# Mean nearest-neighbour distance and band gap of single layers

Below you'll find 8 single layers with their mean nearest-neighbour distance and band gap. These are calculated values. The method was WC, run in ABINIT 10.8.3.

| crystal | mean nearest-neighbour distance (Å) | band gap (eV) |
|---|---|---|
| ZrS2 | 2.5511 | 1.1 |
| HfS2 | 2.5313 | 1.1 |
| TiS2 | 2.4063 | 0.0 |
| MoTe2 | 2.7190 | 1.2 |
| SnS2 | 2.5729 | 1.5 |
| MoSe2 | 2.5221 | 1.6 |
| BN | 1.4466 | 4.7 |
| BSb | 2.1388 | 0.3 |

Knowing the mean nearest-neighbour distance of a crystal here tells you little about its band gap.